### Results for mean nearest-neighbour distance and formation energy of crystals that contain calcium

This table contains 10 crystals that contain calcium. Their mean nearest-neighbour distance and formation energy were computed in Quantum ESPRESSO 7.5 with PBE.

```
crystal,structure,mean nearest-neighbour distance (Å),formation energy (eV/atom)
SrCaHfTiO6,F-43m,2.1452,-3.17
Ca2ScVO6,I4/m,2.0157,-2.93
Ca2SnO4,Pbam,2.1802,-2.48
Ca3SbN,Pm-3m,2.6338,-1.11
CaPt3O4,Pm-3n,2.1283,-1.05
CaZn2As2,P-3m1,2.6375,-0.66
K2CaIN,P4/mmm,2.8346,-0.55
Ca2InGe,Fmmm,3.0836,-0.51
Ca2AgGe,P4/mmm,3.1734,-0.47
CaCu5,F-43m,2.6309,-0.06
```

Where the mean nearest-neighbour distance is larger, the formation energy is mostly higher too. Against the trend, a larger mean nearest-neighbour distance is found for K2CaIN than for CaCu5 (2.8346 Å and 2.6309 Å), whereas the formation energy of K2CaIN is lower: −0.55 eV/atom, compared with −0.06 eV/atom. A deviation of the same kind is observed for Ca2SnO4 relative to CaPt3O4. The mean nearest-neighbour distance of Ca2SnO4 is larger, at 2.1802 Å against 2.1283 Å, but a lower formation energy is obtained for it (−2.48 eV/atom against −1.05 eV/atom). For the 4 entries that contain oxygen, the mean formation energy comes to −2.41 eV/atom. The other entries give a mean of −0.56 eV/atom.